For 6 crystals that contain zinc, the table gives effective electron mass and band gap as calculated with WC in GPAW. The crystal structures were relaxed beforehand with another method, HSE06. Only the formula is needed for the mean atomic mass, so this column is not a calculated result.

\begin{tabular}{lrrr}
\hline
crystal & electron mass (mₑ) & band gap (eV) & mean atomic mass (u) \\
\hline
ZnBeTe2 (I-42d) & 0.34 & 2.052 & 82.4 \\
Mg2ZnCdSe4 (I-42m) & 0.13 & 1.470 & 67.8 \\
ZnCdSi2As4 (I-4) & 0.06 & 0.740 & 66.7 \\
MgZn2P2 (P-3m1) & 0.20 & 0.445 & 43.4 \\
ZnP2 (Pna2\_1) & 0.52 & 1.486 & 42.4 \\
TiZnO3 (I4/mcm) & 0.30 & 1.574 & 32.2 \\
\hline
\end{tabular}

Crystals with a larger effective electron mass mostly have a larger band gap as well, though not without exceptions. Compare MgZn2P2 with Mg2ZnCdSe4: MgZn2P2 has the larger effective electron mass, 0.20 mₑ against 0.13 mₑ, and still its band gap (0.445 eV) is smaller than that of Mg2ZnCdSe4 (1.470 eV).